# Project table of point defects in crystals that contain tin with outward shift of the neighbours and maximum shift of a host atom

The table below lists the outward shift of the neighbours and maximum shift of a host atom of 10 point defects in crystals that contain tin, all calculated with MACE-MPA-0 in MACE.

```
crystal      crystal structure                                              defect  mean outward shift of neighbours (Å)  max. shift of a host atom (Å)
SiGe4SnN8                  I-4                 Si-on-Ge antisite, cell of 28 atoms                                -0.101                           0.12
TiSnPb2O6                 I4mm                        Pb vacancy, cell of 29 atoms                                 0.068                           0.14
NaSnP                   P6_3mc                 Sn-on-Na antisite, cell of 24 atoms                                -0.067                           0.07
Nb4Sn3                  I4/mmm  Sn-on-Nb antisite (14-fold site), cell of 35 atoms                                 0.050                           0.13
SiGe7Sn4                  P3m1   Sn-on-Ge antisite (site 1 of 7), cell of 36 atoms                                 0.134                           0.16
Sn4Pb2Se3S3                 Pm    S-on-Sn antisite (site 4 of 4), cell of 24 atoms                                 0.040                           0.52
Si5Ge6Sn                  Pmm2   Sn-on-Ge antisite (site 4 of 4), cell of 24 atoms                                 0.136                           0.15
Mg2Sn3O8                P6_3mc          O vacancy (next to 3 Sn), cell of 25 atoms                                -0.021                           0.07
Ba4Zr3SnO12             P4/mmm           O vacancy (site 2 of 5), cell of 39 atoms                                 0.086                           0.23
YAuSn                   P6_3mc                        Au vacancy, cell of 35 atoms                                -0.087                           0.12
```

Crystals with a larger outward shift of the neighbours tend to have a larger maximum shift of a host atom as well, though this is a tendency and not a strict rule. Take the Sn-on-Ge antisite in Si5Ge6Sn (outward shift of the neighbours 0.136 Å, maximum shift of a host atom 0.15 Å) and the S-on-Sn antisite in Sn4Pb2Se3S3 (outward shift of the neighbours 0.040 Å, maximum shift of a host atom 0.52 Å). The first has the larger outward shift of the neighbours, but its maximum shift of a host atom is smaller, which goes against the trend.